**Computed minimum direct gaps of selected crystals that contain sulfur**

For 18 crystals that contain sulfur, minimum direct gaps were computed at the LDA level using CP2K and are summarized in the table. Crystal structures were relaxed beforehand with r2SCAN. The mean atomic mass column is obtained from composition alone, not from the calculations.

```json
[
  {"crystal": "Pb3Te2S", "structure": "I4/mmm", "minimum direct gap (eV)": 0.25, "mean atomic mass (u)": 151},
  {"crystal": "CdPbSeS", "structure": "R3m", "minimum direct gap (eV)": 0.99, "mean atomic mass (u)": 108},
  {"crystal": "Cd6TeS5", "structure": "C2", "minimum direct gap (eV)": 0.56, "mean atomic mass (u)": 80},
  {"crystal": "AgHgAsS3", "structure": "Cc", "minimum direct gap (eV)": 1.18, "mean atomic mass (u)": 80},
  {"crystal": "Cd5SeS4", "structure": "Imm2", "minimum direct gap (eV)": 0.58, "mean atomic mass (u)": 77},
  {"crystal": "Zn2Cd2HgS5", "structure": "R3m", "minimum direct gap (eV)": 0.41, "mean atomic mass (u)": 72},
  {"crystal": "CuSbS2", "structure": "Pnma", "minimum direct gap (eV)": 0.65, "mean atomic mass (u)": 62},
  {"crystal": "AgGaS2", "structure": "P3m1", "minimum direct gap (eV)": 0.90, "mean atomic mass (u)": 60},
  {"crystal": "Zn5TeS4", "structure": "I-4m2", "minimum direct gap (eV)": 1.00, "mean atomic mass (u)": 58},
  {"crystal": "Zn5Se2S3", "structure": "I-4m2", "minimum direct gap (eV)": 1.42, "mean atomic mass (u)": 58},
  {"crystal": "TiSn3S8", "structure": "R-3m", "minimum direct gap (eV)": 0.41, "mean atomic mass (u)": 55},
  {"crystal": "ZnS", "structure": "zinc blende", "minimum direct gap (eV)": 1.86, "mean atomic mass (u)": 49},
  {"crystal": "Mg6TeSe3S2", "structure": "Pm", "minimum direct gap (eV)": 1.54, "mean atomic mass (u)": 48},
  {"crystal": "Mg3Zn3TeS5", "structure": "P3m1", "minimum direct gap (eV)": 0.30, "mean atomic mass (u)": 46},
  {"crystal": "Na4ZnCdS4", "structure": "I222", "minimum direct gap (eV)": 1.80, "mean atomic mass (u)": 40},
  {"crystal": "Mg5Se2S3", "structure": "I-4m2", "minimum direct gap (eV)": 2.52, "mean atomic mass (u)": 38},
  {"crystal": "Mg6TeS5", "structure": "C2", "minimum direct gap (eV)": 2.33, "mean atomic mass (u)": 36},
  {"crystal": "KCSN", "structure": "Pbcm", "minimum direct gap (eV)": 4.14, "mean atomic mass (u)": 24}
]
```

- The minimum direct gap of KCSN, 4.14 eV, is the maximum of the set. The minimum, 0.25 eV, belongs to Pb3Te2S.
- The data show a general trend of minimum direct gap falling with increasing mean atomic mass.
- AgHgAsS3 deviates from this trend: its mean atomic mass (80 u) exceeds that of Mg3Zn3TeS5 (46 u), yet its minimum direct gap (1.18 eV) is larger than that of Mg3Zn3TeS5 (0.30 eV).
- Another exception concerns CdPbSeS and TiSn3S8. Although CdPbSeS has the higher mean atomic mass of the two (108 u against 55 u), the minimum direct gap of CdPbSeS is larger (0.99 eV against 0.41 eV).